Films that contain palladium: density of states near the Fermi level, maximum atomic spin moment and work function

The 18 films that contain palladium in this table are compared by density of states near the Fermi level, maximum atomic spin moment and work function. The calculations used PBE and were run in SIESTA 5.4.2. The structures used here come from an earlier relaxation with PBEsol.

```
crystal         crystal structure                     film  DOS within 0.2 eV of the Fermi level (states/eV per atom)  max. spin moment of an atom (μB)  work function (eV)
Ni5Pd(100)                      –   8 Å, Ni at the surface                                                      1.670                               0.8                4.06
Ni3Pd2(100)                     –   7 Å, Pd at the surface                                                      1.639                               0.8                4.75
NiPd(110)                       –   8 Å, Ni at the surface                                                      1.637                               0.9                4.74
Ni3AuPd(100)                    –   7 Å, Au at the surface                                                      1.627                               0.8                4.85
Ni6AuPd(110)                    –   8 Å, Au at the surface                                                      1.622                               0.7                5.11
InNi6Pd(110)                    –   8 Å, In at the surface                                                      1.508                               0.6                4.45
CoNi2Pd2(110)                I4mm                    7.4 Å                                                      1.440                               2.0                4.63
Co2Pd3(001)                     –  10 Å, Co at the surface                                                      1.249                               2.1                4.00
Co3Pd2(110)                I4/mmm                    3.7 Å                                                      1.235                               2.0                4.60
CoPd(11-20)               WC type                    9.3 Å                                                      1.223                               2.0                4.26
CoNiPd(110)                  I4mm                    7.3 Å                                                      1.199                               2.0                4.57
Co2NiPd(110)                 Pmmm                    6.2 Å                                                      1.164                               1.9                4.88
Co3Pd(110)                   Pmmm                    6.2 Å                                                      1.117                               1.9                4.87
VMnNiPd(110)                    –    8 Å, V at the surface                                                      1.107                               3.6                4.21
MnCoNiPd(110)                Pmm2                    4.2 Å                                                      1.061                               3.9                4.55
Mn2Ni3Pd(100)                   –   8 Å, Mn at the surface                                                      0.864                               4.0                3.28
Fe2CoPd(110)               P4/mmm                    7.6 Å                                                      0.842                               3.1                4.39
Co2Pd4Si3(010)               Amm2                   10.3 Å                                                      0.636                               0.9                4.63
```

The maximum atomic spin moment ranges from 0.6 μB for InNi6Pd(110) to 4.0 μB for Mn2Ni3Pd(100). Crystals with a higher density of states near the Fermi level tend to have a smaller maximum atomic spin moment. The tendency does not hold for Co2Pd3(001) and Co2Pd4Si3(010). The density of states near the Fermi level of Co2Pd3(001), 1.249 states/eV per atom, is higher than that of Co2Pd4Si3(010), 0.636 states/eV per atom, but its maximum atomic spin moment, 2.1 μB, is larger than the 0.9 μB of Co2Pd4Si3(010). Although the density of states near the Fermi level of Co3Pd(110) (1.117 states/eV per atom) is close to that of VMnNiPd(110) (1.107 states/eV per atom), the maximum atomic spin moment of Co3Pd(110) is 1.9 μB, clearly different from the 3.6 μB of VMnNiPd(110).